Calculations with PBE in FLEUR give the net spin moments per atom of 12 crystals that contain manganese. The table collects the results. The structures used here come from an earlier relaxation with LDA. Unlike the other columns, the mean atomic mass requires no calculation. The formula determines it. Calculations of this kind do not show whether all of these crystals can be made. Some of them exist only on paper.

```
crystal            mean atomic mass (u)  net moment per atom (μB)
MnPt (CsCl type)                    125                      0.00
Mn4Ni3Pd (Im-3m)                     63                      0.00
Mn2As (P4/nmm)                       62                      0.00
CaMn2BiSb (P3m1)                     96                      0.00
MnSi (P2_13)                         42                      0.44
MnNiP (P-62m)                        48                      0.73
MnNi2Sb (Heusler)                    74                      0.93
MnFeCo3Ni3 (Pmmm)                    58                      1.17
MnFe2Ni8Pd (Pmmm)                    62                      1.20
MnFe2Ni8Pt (Pmmm)                    69                      1.20
MnFe2CoNi8 (Pmmm)                    58                      1.26
MnSe (NiAs type)                     67                      1.60
```

The table gives no sign of a clear link between the mean atomic mass and the net spin moment per atom.